### Net spin moment per atom and density of states near the Fermi level of crystals that contain oxygen

The table lists net spin moment per atom and density of states near the Fermi level for 9 crystals that contain oxygen, calculated with r2SCAN in VASP 6.6.1. Geometries come from an earlier relaxation with PBE.

```
crystal    structure  net moment per atom (μB)  DOS within 0.2 eV of the Fermi level (states/eV per atom)
LaTiAl2O6     P4/mmm                     0.100                                                       0.14
TaFePb2O6       Pmm2                     0.490                                                       0.08
TiFe3O6           R3                     0.402                                                       0.37
ScMnAu2O4      P-3m1                     0.500                                                       0.22
FeCoO3           R-3                     0.199                                                       0.67
AlRuBi2O6       Pmm2                     0.108                                                       0.20
La2TiBiO6     P4/mmm                     0.074                                                       0.70
SrRuO3        I4/mcm                     0.408                                                       0.27
Co2SeI2O        P4mm                     0.482                                                       0.89
```

The table shows no clear relation between net spin moment per atom and density of states near the Fermi level. The density of states near the Fermi level is highest for Co2SeI2O (0.89 states/eV per atom) and lowest for TaFePb2O6 (0.08 states/eV per atom). For TaFePb2O6, the net spin moment per atom is 0.490 μB and the density of states near the Fermi level is 0.08 states/eV per atom. For Co2SeI2O, they are 0.482 μB and 0.89 states/eV per atom. The net spin moments per atom nearly agree, while the densities of states near the Fermi level do not.